Calculated minimum direct gap and formation energy of crystals of space group Pmm2

The table lists minimum direct gap and formation energy for 17 crystals of space group Pmm2, calculated with PBEsol in ABINIT. The column for mean atomic mass is computed from the formula alone.

| crystal | minimum direct gap (eV) | mean atomic mass (u) | formation energy (eV/atom) |
|---|---|---|---|
| Ga2SbP | 0.2 | 73 | -0.203 |
| AlGaSbP | 0.3 | 62 | -0.237 |
| Al2InBP4 | 0.5 | 38 | -0.296 |
| AlGa5As4P2 | 1.0 | 61 | -0.356 |
| CdPbSeS | 1.3 | 108 | -0.403 |
| AlGaAsP | 1.3 | 51 | -0.422 |
| ZnPbSeS | 1.4 | 96 | -0.424 |
| Al2GaInP4 | 1.5 | 45 | -0.433 |
| MgPbSeS | 1.7 | 86 | -0.750 |
| NbPb2BiO6 | 1.6 | 81 | -1.650 |
| ScTaPb2O6 | 2.7 | 74 | -2.414 |
| ZrTiPb2O6 | 2.3 | 65 | -2.448 |
| Rb2TaNbO6 | 2.9 | 54 | -2.601 |
| Nb2O5 | 2.1 | 38 | -2.668 |
| Ba2TiSnO6 | 2.5 | 54 | -2.739 |
| BaTi2PbO6 | 2.2 | 54 | -2.802 |
| NaLuHf2O6 | 3.6 | 65 | -3.189 |

Where the formation energy is higher, the minimum direct gap is usually smaller. The tendency does not hold for ScTaPb2O6 compared with Nb2O5. With formation energy values of -2.414 eV/atom and -2.668 eV/atom, their minimum direct gaps are 2.7 eV and 2.1 eV, so the minimum direct gap of ScTaPb2O6 is larger. The formation energy ranges from -3.189 eV/atom for NaLuHf2O6 to -0.203 eV/atom for Ga2SbP.